## Crystals of space group Pmmm that contain copper and their maximum zone-centre phonon frequency without LO shift, minimum optical phonon frequency, bulk modulus and lattice parameter a

For 10 crystals of space group Pmmm that contain copper, the maximum zone-centre phonon frequency without LO shift, minimum optical phonon frequency, bulk modulus and lattice parameter a were calculated with PBEsol. The program used was the unnamed code. The table below shows the results.

| crystal | max. phonon at Γ, no LO shift (cm⁻¹) | min. optical phonon at Γ (cm⁻¹) | bulk modulus (GPa) | a (Å) |
|---|---|---|---|---|
| Al5Cu | 332.71 | 98 | 94.4 | 2.775 |
| TiAl2NiCu4 | 406.19 | 96 | 149.6 | 3.457 |
| Zn2NiCu | 247.55 | 134 | 153.4 | 2.638 |
| TiNbCu2 | 272.77 | 125 | 160.4 | 2.723 |
| Cu2AuPd6Sn3 | 203.15 | 54 | 166.5 | 3.854 |
| Al4CoNi2Cu | 373.43 | 110 | 166.7 | 2.850 |
| TiTaCu2 | 270.41 | 108 | 167.2 | 2.737 |
| NiCuPdSn | 232.19 | 115 | 168.7 | 3.741 |
| NiCuPd4Sn2 | 223.05 | 91 | 173.1 | 3.874 |
| AlNiCuIr | 373.20 | 70 | 219.6 | 2.976 |

The table shows a tendency for the lattice parameter a to decrease as the minimum optical phonon frequency increases. Some crystals do not fit this tendency. NiCuPdSn and Al5Cu do not follow this tendency. NiCuPdSn has the higher minimum optical phonon frequency (115 cm⁻¹ against 98 cm⁻¹), but its lattice parameter a is larger (3.741 Å against 2.775 Å). Split the table in two groups. The 3 crystals that contain palladium have a mean lattice parameter a of 3.823 Å, and all others have a mean of 2.879 Å.